The table lists 9 point defects in crystals that contain tin with their density of states near the Fermi level, maximum shift of a host atom and outward shift of the neighbours, calculated with GFN1-xTB in tblite 0.8.0.

\begin{tabular}{lrrrrr}
\hline
crystal & crystal structure & defect & DOS within 0.4 eV of the Fermi level (states/eV per atom) & max. shift of a host atom (Å) & mean outward shift of neighbours (Å) \\
\hline
Si3Ge6Sn & R3m & Sn-on-Ge antisite (site 6 of 6), cell of 30 atoms & 0.097 & 0.19 & 0.15 \\
Si4Ge2SnC3 & P3m1 & C vacancy (site 2 of 3), cell of 29 atoms & 0.157 & 1.14 & -0.21 \\
Ge4SnC3 & P3m1 & C vacancy (site 3 of 3), cell of 31 atoms & 0.214 & 0.38 & 0.38 \\
Si5GeSnC5 & P3m1 & Si vacancy (site 4 of 5), cell of 35 atoms & 0.258 & 0.36 & 0.26 \\
Si4Ge3Sn & P3m1 & Ge vacancy (next to 4 Si), cell of 31 atoms & 0.268 & 0.40 & -0.23 \\
Si3Ge4Sn & R3m & Sn vacancy, cell of 31 atoms & 0.285 & 0.51 & -0.34 \\
Ge9Sn & R3m & Ge vacancy (site 4 of 9), cell of 29 atoms & 0.304 & 0.09 & -0.07 \\
Si2Ge5Sn & P3m1 & Sn vacancy, cell of 31 atoms & 0.305 & 0.38 & -0.34 \\
Si4Ge5Sn & R3m & Ge vacancy (site 3 of 5), cell of 29 atoms & 0.312 & 2.02 & -0.51 \\
\hline
\end{tabular}

Crystals with a larger outward shift of the neighbours mostly have a lower density of states near the Fermi level. For the C vacancy in Ge4SnC3 and the Sn-on-Ge antisite in Si3Ge6Sn, the outward shift of the neighbours is 0.38 Å and 0.15 Å, and the density of states near the Fermi level is 0.214 states/eV per atom and 0.097 states/eV per atom. Here the crystal with the larger outward shift of the neighbours has the higher density of states near the Fermi level, against the tendency. The highest density of states near the Fermi level belongs to the Ge vacancy in Si4Ge5Sn, at 0.312 states/eV per atom. The lowest belongs to the Sn-on-Ge antisite in Si3Ge6Sn, at 0.097 states/eV per atom.